This table covers 10 crystals that contain europium. Their net spin moment per atom and density of states near the Fermi level were calculated in VASP 6.6.1 at the r2SCAN level. Prior to these calculations, each structure was relaxed using PBEsol. Mean atomic mass is set by the formula alone and is not a calculated quantity.

```
crystal    structure  net moment per atom (μB)  mean atomic mass (u)  DOS within 0.2 eV of the Fermi level (states/eV per atom)
SrEuGa8         C2/m                       0.7                 79.74                                                       0.28
EuAl4         I4/mmm                       1.4                 51.98                                                       0.32
LaEuNi2O6     P4/mmm                       0.8                 50.42                                                       0.52
EuPtGe3         I4mm                       1.4                112.99                                                       0.57
LaEuMn2O6     P4/mmm                       1.4                 49.67                                                       0.65
EuRh2As2      I4/mmm                       1.4                101.52                                                       0.72
EuAl2Si2       P-3m1                       1.4                 52.42                                                       0.86
EuCuSb      P6_3/mmc                       2.3                112.42                                                       1.16
EuS        rock salt                       3.5                 92.01                                                       1.31
EuPdSb      P6_3/mmc                       2.2                126.71                                                       1.70
```

In this set, the net spin moment per atom is largest for EuS (3.5 μB) and smallest for SrEuGa8 (0.7 μB). Broadly, a higher density of states near the Fermi level goes with a larger net spin moment per atom in this set. Compare LaEuNi2O6 and EuAl4: LaEuNi2O6 has the higher density of states near the Fermi level, 0.52 states/eV per atom against 0.32 states/eV per atom, yet its net spin moment per atom of 0.8 μB is smaller than the 1.4 μB found for EuAl4.